Results for crystals that contain tungsten: formation energy and mean nearest-neighbour distance

Here we collect formation energy and mean nearest-neighbour distance of 21 crystals that contain tungsten, each value calculated with PBEsol using GPAW.

```
crystal            formation energy (eV/atom)  mean nearest-neighbour distance (Å)
TaAl2W3Mo2 (C2)                        -0.159                                 2.56
Ti2W3CN4 (P3m1)                        -0.930                                 2.14
ZrWC2 (P3m1)                           -0.025                                 2.09
TaW (CsCl type)                        -0.096                                 2.78
Cu2Ir2W3Mo (Pm)                         0.055                                 2.65
WN (zinc blende)                        0.072                                 2.00
TaAgW3 (Cm)                             0.287                                 2.70
W2MoSi4Ge2 (Fmm2)                      -0.343                                 2.60
W7Mo (Pm-3)                             0.096                                 2.59
TaW3C2N2 (Cm)                          -0.587                                 2.18
TaWC2 (P-6)                            -0.024                                 2.11
WP2 (Cmc2_1)                           -0.488                                 2.27
WS2 (Fd-3m)                            -0.540                                 2.41
ZrWN (Cm)                              -0.906                                 2.11
AlCo2W (P4/mmm)                        -0.319                                 2.48
Nb2W2Si3Ge (Pmm2)                      -0.225                                 2.57
Cr2WSi6 (C222)                         -0.412                                 2.47
WMo5C6 (Amm2)                          -0.227                                 2.18
W2Te3O3 (Cmmm)                         -0.836                                 2.19
WSiC2 (Cm)                              0.294                                 1.91
TaW2B6 (R-3m)                          -0.341                                 1.94
```

For the mean nearest-neighbour distance, TaW leads the table with 2.78 Å, and WSiC2 comes last with 1.91 Å. The mean nearest-neighbour distance and the formation energy vary here without any clear connection. WMo5C6 and W2Te3O3 have nearly the same mean nearest-neighbour distance (2.18 Å and 2.19 Å), but their formation energy differs clearly: -0.227 eV/atom against -0.836 eV/atom.